Results for crystals that contain cadmium: shear modulus and volume per atom

We calculate the shear modulus and volume per atom of 13 crystals that contain cadmium with PBE, using SIESTA, and collect the results in the table below.

| crystal | structure | shear modulus (GPa) | volume per atom (Å³) |
|---|---|---|---|
| HgCdTe2 | R3m | 11.2 | 36.631 |
| CdHg4Te5 | I-4m2 | 14.8 | 35.617 |
| Cd4TeSe3 | P-43m | 13.9 | 31.826 |
| HgCdSe2 | R3m | 13.2 | 30.889 |
| ZnCd4TeSe4 | R3m | 14.3 | 30.342 |
| In2Cd | antifluorite | 5.6 | 28.474 |
| NaCdP | P6_3mc | 13.1 | 25.639 |
| CaCdPCl | Pmm2 | 24.6 | 23.823 |
| CdPtCl6 | R-3 | 15.5 | 23.058 |
| CdPt3 | Cu3Au type | 48.4 | 16.507 |
| CdGeN2 | P3m1 | 41.5 | 14.276 |
| Cd2SnO4 | Pbam | 46.3 | 13.406 |
| ZnCdO2 | P4/mmm | 60.8 | 12.074 |

In most cases a higher shear modulus comes with a smaller volume per atom. CdHg4Te5 departs from this tendency. Its shear modulus is higher than that of In2Cd (14.8 GPa against 5.6 GPa), but its volume per atom is larger (35.617 Å³ against 28.474 Å³). The 4 crystals that contain tellurium have a mean shear modulus of 13.6 GPa, and the others have one of 29.9 GPa. The shear modulus is highest for ZnCdO2, at 60.8 GPa, and lowest for In2Cd, at 5.6 GPa.